## Crystals of space group P6_3mc: mean nearest-neighbour distance and Poisson's ratio

I calculated the mean nearest-neighbour distance and Poisson's ratio of 10 crystals of space group P6_3mc with PET-OMat-S, using UPET 0.3.1, and put the results in the table below.

| crystal | mean nearest-neighbour distance (Å) | Poisson's ratio |
|---|---|---|
| SiC | 1.89 | 0.163 |
| LiFeN | 1.93 | 0.303 |
| Si3GeC2 | 1.99 | 0.313 |
| NbGaC2 | 2.05 | 0.333 |
| GeSn3C2 | 2.29 | 0.296 |
| NbNiGe | 2.49 | 0.298 |
| HfNiGe | 2.51 | 0.250 |
| La4CdS6O | 2.59 | 0.318 |
| KMgAs | 2.89 | 0.260 |
| SrYMg4 | 3.24 | 0.284 |

For these entries the mean nearest-neighbour distance and the Poisson's ratio look unrelated, at least without a clear trend one way or the other. The mean nearest-neighbour distance ranges from 1.89 Å for SiC up to 3.24 Å for SrYMg4.